Computed ionisation energy, electron affinity, mean nearest-neighbour distance and minimum direct gap for a set of films with (100) faces

Calculated values (PBE, CP2K) of the ionisation energy, electron affinity, mean nearest-neighbour distance and minimum direct gap for 11 films with (100) faces follow.

| crystal | crystal structure | film | ionisation energy (eV) | electron affinity (eV) | mean nearest-neighbour distance (Å) | minimum direct gap (eV) |
|---|---|---|---|---|---|---|
| HfO2(100) | P4_2/nmc | 5.3 Å | 4.838 | 2.029 | 2.05 | 2.810 |
| K5Br2Cl3(100) | C2/m | 6.6 Å | 5.190 | 2.110 | 3.00 | 3.155 |
| LaTaO4(100) | I-4m2 | 10.0 Å | 5.228 | 2.999 | 2.01 | 2.850 |
| SrAgSeF(100) | P4/nmm | 10.5 Å | 3.830 | 3.169 | 2.57 | 0.661 |
| ZrSe2(100) | Pca2_1 | 6.7 Å | 4.290 | 3.424 | 2.57 | 0.948 |
| Si2Ge2PN3O2(100) | – | 10 Å, P at the surface | 5.647 | 3.755 | 1.74 | 1.933 |
| CaTa2O6(100) | P4_2/mnm | 7.4 Å | 7.595 | 4.333 | 1.94 | 3.262 |
| Zr3Se2O4(100) | – | 8 Å, Se at the surface | 6.505 | 4.639 | 2.34 | 2.082 |
| NbNO(100) | I4_1md | 3.9 Å | 6.915 | 5.081 | 1.94 | 1.867 |
| GeO2(100) | P4_12_12 | 9.9 Å | 8.289 | 5.375 | 1.77 | 2.914 |
| TiO2(100) | P4_2/mnm | 13.8 Å | 7.619 | 5.449 | 1.87 | 2.170 |

- The largest mean nearest-neighbour distance in the table belongs to K5Br2Cl3(100) (3.00 Å), the smallest to Si2Ge2PN3O2(100) (1.74 Å).
- As a rule, a higher ionisation energy goes with a smaller mean nearest-neighbour distance, though not in every case.
- Compare CaTa2O6(100) with Si2Ge2PN3O2(100): ionisation energy 7.595 eV against 5.647 eV, mean nearest-neighbour distance 1.94 Å against 1.74 Å. The ionisation energy of CaTa2O6(100) is higher, yet its mean nearest-neighbour distance is larger.
- Nearly equal ionisation energy does not mean nearly equal mean nearest-neighbour distance. For K5Br2Cl3(100) and LaTaO4(100) the ionisation energy is 5.190 eV and 5.228 eV, the mean nearest-neighbour distance 3.00 Å and 2.01 Å.